Density, effective electron mass and static permittivity in crystals of space group Cm

This table covers 8 crystals of space group Cm. Its columns hold the density, effective electron mass and static permittivity, which we obtain from r2SCAN calculations in the unnamed code. The column of mean atomic mass needs no calculation. We read it off the formula.

| crystal | density (g/cm³) | electron mass (mₑ) | mean atomic mass (u) | static relative permittivity |
|---|---|---|---|---|
| NbAl2SbO8 | 4.673 | 0.6 | 33.05 | 12 |
| YScO3 | 4.455 | 2.5 | 36.37 | 35 |
| NbGa2SbO8 | 5.376 | 0.4 | 40.18 | 14 |
| NbIn2SbO8 | 5.573 | 0.4 | 47.69 | 27 |
| Y2ScInN4 | 6.108 | 0.4 | 49.20 | 55 |
| LuY2ScO6 | 5.822 | 1.6 | 49.37 | 28 |
| CaMg3Se4 | 3.137 | 0.2 | 53.61 | 7 |
| NaLi2TaSe3S | 2.959 | 1.5 | 60.85 | 4 |

We find the highest static permittivity for Y2ScInN4, at 55, and the lowest static permittivity for NaLi2TaSe3S, at 4. The density and the static permittivity mostly go up together in this table.

The tendency fails for NbGa2SbO8 against YScO3: the density of NbGa2SbO8 is higher (5.376 g/cm³ versus 4.455 g/cm³), and still its static permittivity is lower (14 versus 35). The series NbAl2SbO8 12, NbGa2SbO8 14, NbIn2SbO8 27 changes one element down a group, and the static permittivity grows with each step. If we take the 3 crystals that contain yttrium, their static permittivity averages 39. The rest average 13.